# Crystals that contain mercury compared by Young's modulus, elastic constant C12, density and longitudinal speed of sound

Below are the Young's modulus, elastic constant C12, density and longitudinal speed of sound of 10 crystals that contain mercury. All values come from SevenNet-0 calculations run in SevenNet.

```
crystal           structure  Young's modulus (GPa)  C12 (GPa)  density (g/cm³)  longitudinal speed of sound (km/s)
Mg7HgTe2S6             P3m1                   43.7         38             3.25                               4.536
Mg3HgSeS3              P3m1                   43.0         39             3.75                               4.274
Ba2Ca2Zn3HgO8        P4/mmm                   90.2         95             5.83                               4.585
CdHgS2                 P3m1                   34.1         45             5.85                               3.356
Ag2HgGeSe4            I-42m                   24.7         41             6.03                               3.059
Hg2SnF6               P-31m                   23.9         17             6.64                               2.213
Hg2SeS                 P3m1                   29.1         39             7.35                               2.814
Hg4Se3S               P-43m                   22.6         39             7.44                               2.689
Hg2TeSe              P4/mmm                   29.3         38             9.36                               2.670
ErHgSn         half-Heusler                   13.7         59             9.92                               2.618
```

Of all the crystals listed, Ba2Ca2Zn3HgO8 has the highest Young's modulus at 90.2 GPa, while ErHgSn has the lowest at 13.7 GPa. On the whole, the Young's modulus goes up with the longitudinal speed of sound: where the longitudinal speed of sound is higher, the Young's modulus is mostly higher too.

The trend does not hold for Ag2HgGeSe4 and Hg2TeSe. The longitudinal speed of sound is 3.059 km/s for Ag2HgGeSe4 and 2.670 km/s for Hg2TeSe, while the Young's modulus is 24.7 GPa for Ag2HgGeSe4, which is lower than the 29.3 GPa of Hg2TeSe. With longitudinal speeds of sound of 4.536 km/s and 4.585 km/s, Mg7HgTe2S6 and Ba2Ca2Zn3HgO8 are almost level, but the Young's modulus separates them clearly: 43.7 GPa against 90.2 GPa.